Films that contain carbon compared by electron affinity, ionisation energy and minimum direct gap

This table brings together 6 films that contain carbon and their electron affinity, ionisation energy and minimum direct gap. The numbers come from PBE calculations run in VASP. All calculations start from crystal structures relaxed with PBEsol.

| crystal | crystal structure | film | electron affinity (eV) | ionisation energy (eV) | minimum direct gap (eV) |
|---|---|---|---|---|---|
| BaCO3(100) | C2/m | 13.5 Å | 1.4 | 5.3 | 3.92 |
| CaC2(010) | C2/c | 4.1 Å | 2.5 | 5.8 | 3.45 |
| GeSn2C(11-20) | R3m | 3.9 Å | 4.0 | 4.5 | 0.63 |
| Si6Ge3C(010) | Cm | 7.5 Å | 4.5 | 4.7 | 0.28 |
| SnGeSiC(11-20) | R3m | 7.5 Å | 4.3 | 4.5 | 0.25 |
| Ti2CO2(100) | I-4m2 | 9.8 Å | 4.1 | 4.3 | 0.20 |

As a rule of thumb, the minimum direct gap tends to be smaller where the electron affinity is larger. There are exceptions. Not every crystal fits, though. Si6Ge3C(010) has a larger electron affinity than Ti2CO2(100) (4.5 eV against 4.1 eV), yet a larger minimum direct gap (0.28 eV against 0.20 eV).